Films with (110) faces: electron affinity and band gap

Logged here are 9 films with (110) faces with their electron affinity and band gap, computed at the PW91 level using VASP. The crystal structures had been relaxed beforehand with PBEsol.

```
crystal,crystal structure,film,electron affinity (eV),band gap (eV)
MgS(110),rock salt,7.3 Å,3.41,1.8
ZnCdTe2(110),I-42d,4.5 Å,3.24,2.2
SrTe(110),rock salt,9.4 Å,2.59,1.7
ZnTe(110),zinc blende,6.4 Å,3.73,1.5
ZrSiO4(110),F-43m,11.7 Å,4.53,1.0
Al5B2N7(110),–,"11 Å, B at the surface",5.21,1.3
InAs(110),zinc blende,6.5 Å,4.52,0.4
InAlN2(110),I-42d,10.0 Å,4.31,1.0
CuBr(110),zinc blende,15.8 Å,4.20,0.9
```

Of the crystals listed, ZnCdTe2(110) has the largest band gap, at 2.2 eV, whilst InAs(110) has the smallest, at 0.4 eV. Taken across the table, the crystals with the larger electron affinity mostly show the smaller band gap. Compare Al5B2N7(110) and CuBr(110). Although Al5B2N7(110) has the larger electron affinity (5.21 eV, with 4.20 eV for CuBr(110)), its band gap is larger, at 1.3 eV against 0.9 eV.